## Minimum direct gap, volume per atom and heat capacity at 300 K of crystals that contain oxygen, calculated values

For this sheet I ran PBEsol calculations in VASP on 17 crystals that contain oxygen. The table gives the resulting minimum direct gap, volume per atom and heat capacity at 300 K.

| crystal | structure | minimum direct gap (eV) | volume per atom (Å³) | isobaric heat capacity at 300 K (J/(K·mol of atoms)) |
|---|---|---|---|---|
| BNO4 | I-4 | 6.47 | 8.060 | 12.66 |
| MgSnB2O6 | R-3 | 3.90 | 9.620 | 15.66 |
| MgCdC2O6 | R-3 | 4.55 | 10.299 | 15.84 |
| CuBO2 | I-42d | 0.93 | 7.979 | 16.15 |
| CdSO4 | I-4 | 4.11 | 17.756 | 16.93 |
| Y2AsPO8 | I-4m2 | 4.22 | 12.501 | 17.70 |
| Mg3ZnO4 | P-43m | 2.66 | 11.884 | 18.75 |
| HfO2 | P2_1/c | 4.04 | 11.284 | 18.90 |
| AlGa2Cu3O6 | C2/m | 1.33 | 10.604 | 19.02 |
| MgZn3O4 | Cm | 1.23 | 11.856 | 19.70 |
| Si2As2O | Cmc2_1 | 1.21 | 19.749 | 20.36 |
| MgZnO2 | I4_1/amd | 3.08 | 9.548 | 20.54 |
| BaSrCu4O4 | I-4m2 | 1.59 | 15.401 | 21.77 |
| La2O3 | P-3m1 | 3.87 | 15.939 | 22.03 |
| RbYO2 | R-3m | 3.73 | 16.730 | 22.15 |
| La2SeO2 | P-3m1 | 2.49 | 20.110 | 22.67 |
| BaO | P6_3/mmc | 2.16 | 24.109 | 23.40 |

Crystals with a larger volume per atom mostly have a higher heat capacity at 300 K as well. One counterexample is CdSO4 compared with MgZnO2. Its volume per atom is larger (17.756 Å³ versus 9.548 Å³), while its heat capacity at 300 K is lower (16.93 J/(K·mol of atoms) versus 20.54 J/(K·mol of atoms)). Among these crystals, the heat capacity at 300 K of BaO is highest, at 23.40 J/(K·mol of atoms), while that of BNO4 is lowest, at 12.66 J/(K·mol of atoms).